### Calculated density and volume per atom for crystals that contain tin

For 9 crystals that contain tin I have put together the density and volume per atom below. None of these numbers are measured. They come from PW91 calculations run in VASP. The mean atomic mass is fixed by the formula, so it is not something the calculations produced.

```
crystal        structure  density (g/cm³)  volume per atom (Å³)  mean atomic mass (u)
SnSiO4              Cmmm              5.7                 10.21                    35
Mg2SnO4           spinel              4.7                 11.60                    33
NiCuAgSn           F-43m              9.4                 15.48                    87
ZrNiSn      half-Heusler              7.7                 19.43                    90
Zr2NiPdSn2         P-4m2              7.8                 20.64                    97
Si6SnPb              R3m              4.2                 24.46                    62
SnAs           rock salt              6.6                 24.52                    97
SiSn                P3m1              4.3                 28.12                    73
SiGeSn2             C2/m              4.9                 28.72                    85
```

As a rough guide, the crystals whose mean atomic mass is higher are mostly also the ones whose density is higher. The tendency does not hold for SnAs and NiCuAgSn. Although SnAs has a higher mean atomic mass (97 u against 87 u), its density (6.6 g/cm³) is lower than that of NiCuAgSn (9.4 g/cm³). Although the atoms of SnAs are heavier than those of NiCuAgSn, SnAs is less dense. Each atom takes up more room, 24.52 Å³ against 15.48 Å³, and because density is mean atomic mass divided by volume per atom, that difference outweighs the larger mass. Si6SnPb and Mg2SnO4 go against the trend as well. The mean atomic mass of Si6SnPb is higher (62 u compared with 33 u), but its density (4.2 g/cm³) is lower than that of Mg2SnO4 (4.7 g/cm³). It may look odd that Si6SnPb is less dense than Mg2SnO4 when its atoms are heavier. The explanation is that they take up more room, 24.46 Å³ per atom against 11.60 Å³. Density is mean atomic mass over volume per atom, so the extra volume more than makes up for the extra mass. With PW91, expect volumes slightly above measured values and densities slightly below them.